Crystals that contain indium: effective electron mass, density and volume per atom from calculation

The effective electron mass, density and volume per atom shown for these 11 crystals that contain indium are calculated values, obtained with r2SCAN+D3(BJ) in VASP. One column stands apart: the mean atomic mass follows from the composition, not from the calculations. Some of the crystals in this list exist only on paper, and calculations of this kind do not reveal which of them can be made.

| crystal | structure | mean atomic mass (u) | electron mass (mₑ) | density (g/cm³) | volume per atom (Å³) |
|---|---|---|---|---|---|
| InB6N7 | Fmm2 | 20 | 0.50 | 3.372 | 9.77 |
| GaInS3 | Cmc2_1 | 56 | 0.24 | 4.194 | 22.23 |
| Al4In3As3P4 | R3m | 57 | 0.35 | 4.070 | 23.34 |
| Ga7InSe8 | Cm | 77 | 0.14 | 5.112 | 25.06 |
| In8Se5S3 | P3m1 | 88 | 0.15 | 5.146 | 28.43 |
| In8Se5S3 | Cm | 88 | 0.14 | 5.127 | 28.54 |
| AlGa2In5Te3Se5 | Pm | 95 | 0.15 | 5.214 | 30.22 |
| GaIn3Te2SeS | P3m1 | 98 | 0.13 | 5.301 | 30.56 |
| GaIn5Te3Se3 | Cm | 105 | 0.11 | 5.471 | 31.96 |
| GaInTe2 | P-6m2 | 110 | 0.27 | 5.505 | 33.16 |
| InTe | P-6m2 | 121 | 0.10 | 5.599 | 35.95 |

As a rule, though not without exceptions, the density is lower where the effective electron mass is larger. GaInTe2 and Ga7InSe8 do not fit the pattern. The effective electron mass of GaInTe2, 0.27 mₑ, is larger than that of Ga7InSe8, 0.14 mₑ, but its density is higher: 5.505 g/cm³ versus 5.112 g/cm³. InTe has the smallest effective electron mass in the set, 0.10 mₑ, while that of InB6N7 is the largest, at 0.50 mₑ. The 6 crystals that contain selenium have a mean effective electron mass of 0.14 mₑ, against 0.29 mₑ for the rest.